# Data on net spin moment per atom and Fermi velocity for crystals that contain manganese

For each of 11 crystals that contain manganese, the table gives net spin moment per atom and Fermi velocity. The values come from calculations with PBEsol, carried out in CP2K. Lattice parameters and atomic positions come from an earlier relaxation with PBE.

```
crystal,structure,net moment per atom (μB),mean Fermi velocity (×10⁵ m/s)
Mn2CoPd,P4/mmm,2.3,3.9
MnCrTe2,R3m,2.2,3.7
Mn2ZnNi,P4/mmm,2.0,3.7
MnFeNiPd,Pmmm,1.9,3.3
MnGa,P4/mmm,1.3,5.2
MnPt3,Cu3Au type,1.1,4.2
MnCuTe2,R-3m,1.0,7.4
MnCuSe2,R-3m,1.0,7.1
MnCuS2,R-3m,1.0,6.3
MnGeN2,P3m1,0.7,2.7
TaMn,Cmmm,0.0,3.5
```

Across the table, the net spin moment per atom ranges from 0.0 μB for TaMn to 2.3 μB for Mn2CoPd. Between net spin moment per atom and Fermi velocity there is no evident correlation here.